**Table of elastic constant C12, longitudinal speed of sound and mean nearest-neighbour distance for crystals that contain indium**

The table lists the elastic constant C12, longitudinal speed of sound and mean nearest-neighbour distance of 15 crystals that contain indium. All values were calculated with PBEsol in the unnamed code.

```
crystal      structure  C12 (GPa)  longitudinal speed of sound (km/s)  mean nearest-neighbour distance (Å)
YAlIn2O6            R3     154.99                                 6.5                                 2.00
InN           wurtzite     107.17                                 5.5                                 2.16
AlGaIn4N6         P3m1     106.77                                 6.1                                 2.03
Ba2NbInO6       P4/mmm      92.71                                 6.2                                 2.17
Lu3InN4         I4/mmm      90.05                                 5.6                                 2.33
In2Ni2SnSb       P-4m2      80.63                                 4.1                                 2.66
InAgSe2           R-3m      55.63                                 3.7                                 2.79
Al3InBAs5          R3m      49.08                                 5.3                                 2.36
CuInS2           P-4m2      41.57                                 4.8                                 2.33
ZnInAsSe           R3m      40.28                                 4.1                                 2.49
InAlSb2          I-42d      36.81                                 4.0                                 2.71
In4GeSb2Se       I-42m      35.91                                 3.6                                 2.69
Al3GaIn2Sb6       P3m1      34.90                                 4.1                                 2.69
GaInAsP          P-4m2      27.83                                 4.8                                 2.47
In5Bi2P3         I-4m2      26.40                                 3.6                                 2.64
```

The mean nearest-neighbour distance and the longitudinal speed of sound tend to move in opposite directions. A larger mean nearest-neighbour distance mostly goes with a lower longitudinal speed of sound. The tendency does not hold for InAlSb2 and In5Bi2P3. The mean nearest-neighbour distance of InAlSb2 is larger (2.71 Å, against 2.64 Å for In5Bi2P3). Its longitudinal speed of sound is higher (4.0 km/s, against 3.6 km/s). Mean longitudinal speed of sound of the 3 crystals that contain selenium: 3.8 km/s. Mean longitudinal speed of sound of the others: 5.0 km/s.